### Crystals that contain nickel and their elastic constant C11, elastic constant C12, shear modulus and density

For 10 crystals that contain nickel, the elastic constant C11, elastic constant C12, shear modulus and density were calculated with PBEsol using the unnamed code and are given below.

```
crystal              C11 (GPa)  C12 (GPa)  shear modulus (GPa)  density (g/cm³)
Ni3N4 (Fd-3m)           344.44     233.84                   76              6.3
TiAlNi2 (Heusler)       233.50     154.60                   71              6.5
Al3NiAg2 (P4/mmm)       163.77     115.92                   40              6.8
MnCo5Ni2 (I4/mmm)       410.51      77.05                  113              9.2
NiCu7 (Fm-3m)           223.07     153.33                   65              9.4
NiAg2Sn (P4/nmm)        165.68      87.81                   31             10.1
NiPdSn4 (P4/mmm)        129.06      85.17                   26              8.4
Ni2Cu7 (P-31m)          304.22     137.19                   69              9.4
Co2Ni3Si10 (I4/mmm)     295.71      85.57                   78              5.0
Ni4N (Pm-3m)            412.78     147.45                   72              8.3
```

Among the crystals listed, MnCo5Ni2 has the highest shear modulus, at 113 GPa, and NiPdSn4 the lowest, at 26 GPa. A general tendency is observed for the elastic constant C11 and the shear modulus to rise together. An exception is formed by Ni4N and Co2Ni3Si10: Ni4N has the higher elastic constant C11 (412.78 GPa against 295.71 GPa), yet its shear modulus is lower (72 GPa against 78 GPa).